# Point defects in crystals that contain selenium, computed density of states near the Fermi level and distance to the site's neighbours

Below are density of states near the Fermi level and distance to the site's neighbours of 8 point defects in crystals that contain selenium. The values come from GFN1-xTB calculations run in tblite.

| crystal | crystal structure | defect | DOS within 0.4 eV of the Fermi level (states/eV per atom) | mean distance to neighbours (Å) |
|---|---|---|---|---|
| Ti3SeS2 | P-6m2 | 16.7% V | 2.709 | 2.417 |
| NbSeS | – | 25% Ta, sheet | 0.922 | 2.520 |
| TiSe2 | – | 25% Sb, sheet | 0.863 | 2.633 |
| ZrTiSe4 | – | 25% Al, sheet | 0.854 | 2.519 |
| NbSe2 | – | 12.5% P, sheet | 0.842 | 2.387 |
| TiMoSe4 | P-6m2 | As-doped, cell of 24 atoms | 0.806 | 2.638 |
| InMo6Se8 | R-3 | B-doped, cell of 30 atoms | 0.721 | 2.253 |
| TaMo3Se8 | P-6m2 | Br-doped, cell of 36 atoms | 0.388 | 2.983 |

The table gives no clear connection between density of states near the Fermi level and distance to the site's neighbours. At the top of the distance to the site's neighbours range is Br-doped TaMo3Se8 with 2.983 Å. At the bottom is B-doped InMo6Se8 with 2.253 Å.